## Computed ionisation energy, band gap and electron affinity for films that contain aluminium

Calculations with HSE06@PBE in GPAW have now been completed for 10 films that contain aluminium, and the table presents the resulting ionisation energy, band gap and electron affinity. All calculations start from structures that had previously been relaxed with PBEsol.

| crystal | crystal structure | film | ionisation energy (eV) | band gap (eV) | electron affinity (eV) |
|---|---|---|---|---|---|
| AlIn2N3(010) | Imm2 | 20.3 Å | 5.90 | 1.5 | 4.35 |
| InAlSb2(11-20) | R3m | 9.0 Å | 4.99 | 1.3 | 3.73 |
| AlGaInN3(11-20) | P3m1 | 8.1 Å | 6.11 | 2.0 | 4.08 |
| AlAgO2(11-20) | R-3m | 5.8 Å | 6.25 | 2.8 | 3.41 |
| AlIn2As3(100) | I-4m2 | 4.2 Å | 5.53 | 2.1 | 3.38 |
| GaAlSb2(11-20) | P3m1 | 4.3 Å | 5.52 | 2.0 | 3.56 |
| AlGa4As4P(010) | Cm | 7.9 Å | 5.52 | 1.7 | 3.81 |
| Al2O3(11-20) | R3m | 7.6 Å | 8.04 | 5.0 | 3.07 |
| AlGa2In3As3P3(010) | Cm | 12.2 Å | 5.38 | 1.6 | 3.76 |
| TaAlO4(001) | C2/m | 12.3 Å | 8.12 | 5.8 | 2.30 |

The values of electron affinity are bounded by those of AlIn2N3(010) and TaAlO4(001), at 4.35 eV and 2.30 eV respectively. Where the band gap is larger, the electron affinity is usually smaller. This does not hold for AlGaInN3(11-20) and InAlSb2(11-20). The band gap is 2.0 eV for AlGaInN3(11-20) and 1.3 eV for InAlSb2(11-20), while the electron affinity is 4.08 eV and 3.73 eV, so the electron affinity of AlGaInN3(11-20) is larger. Averaged over the 3 crystals that contain oxygen, the electron affinity is 2.93 eV. For the remaining crystals the mean is 3.81 eV.